**Data brief: minimum direct gaps of crystals that contain hafnium**

This brief covers 8 crystals that contain hafnium. Their minimum direct gaps were calculated with LDA+U, run in VASP. Mean atomic masses are given for reference and follow from the formulae.

```
crystal	minimum direct gap (eV)	mean atomic mass (u)
BaHf2PbO6 (P4/mmm)	3.7	79.75
HfTiPb2O6 (P4/mmm)	2.3	73.68
HfO2 (P4_2/mnm)	3.9	70.16
BaSrHf2O6 (P4/mmm)	3.8	67.79
HfWO5 (I4mm)	1.4	63.19
Ba2HfTiO6 (P4/mmm)	2.6	59.70
HfCdMoO6 (P312)	2.5	53.65
Sr2HfTiO6 (P4/mmm)	2.8	49.76
```

The data show no evident relation between the minimum direct gap and the mean atomic mass.